# Calculated mean nearest-neighbour distance and minimum direct gap for crystals that contain zinc

For 6 crystals that contain zinc, the mean nearest-neighbour distance and minimum direct gap were calculated with PBE+D3(BJ)+U in VASP. The results are given below.

<table>
<tr><th>crystal</th><th>structure</th><th>mean nearest-neighbour distance (Å)</th><th>minimum direct gap (eV)</th></tr>
<tr><td>ZnSiN2</td><td>Pna2_1</td><td>1.801</td><td>4.328</td></tr>
<tr><td>ZnSnO2</td><td>P4mm</td><td>2.046</td><td>1.924</td></tr>
<tr><td>MgZn2CdS4</td><td>P3m1</td><td>2.344</td><td>1.899</td></tr>
<tr><td>Zn4Se3S</td><td>P-43m</td><td>2.371</td><td>1.829</td></tr>
<tr><td>ZnSn3O4</td><td>P4mm</td><td>2.075</td><td>1.341</td></tr>
<tr><td>ZnHgS2</td><td>R3m</td><td>2.370</td><td>0.529</td></tr>
</table>

Crystals with a larger minimum direct gap tend to have a smaller mean nearest-neighbour distance, though not without exception. The tendency does not hold for MgZn2CdS4 and ZnSn3O4. Although MgZn2CdS4 has a larger minimum direct gap (1.899 eV against 1.341 eV), its mean nearest-neighbour distance is larger (2.344 Å against 2.075 Å). Of the crystals listed, 3 contain sulfur. Their mean minimum direct gap is 1.419 eV, while the others average 2.531 eV. The minimum direct gap ranges from 0.529 eV for ZnHgS2 to 4.328 eV for ZnSiN2.